The formation energies of crystals that contain ruthenium

For 9 crystals that contain ruthenium, we calculated the formation energies with PBEsol in GPAW, and the results are listed in the table. The mean atomic mass in the table is not a calculated result. It follows directly from the chemical formula.

```
crystal             formation energy (eV/atom)  mean atomic mass (u)
HgRu4Pb (P-6m2)                         0.7099                   135
TiTaNb2Ru4 (Amm2)                      -0.3504                   102
NiRu2 (P-62m)                           0.1103                    87
Ni4Pt3RuSi8 (Pm)                       -0.6311                    72
IrRuMo2Si8 (Cmmm)                      -0.2873                    59
MnRuP2 (Pmn2_1)                        -0.6509                    54
La2NiRuO6 (P4/mmm)                     -2.1686                    53
BaSrZrRuO6 (Pmmm)                      -2.6081                    51
FeCo6RuSi8 (R3)                        -0.6680                    46
```

The highest formation energy in the table belongs to HgRu4Pb, at 0.7099 eV/atom, and the lowest to BaSrZrRuO6, at -2.6081 eV/atom. You will see that formation energy and mean atomic mass tend to rise together: where the formation energy is higher, the mean atomic mass is mostly higher as well. NiRu2 and TiTaNb2Ru4 run against this: NiRu2 has the higher formation energy (0.1103 eV/atom against -0.3504 eV/atom), yet its mean atomic mass is lower (87 u against 102 u).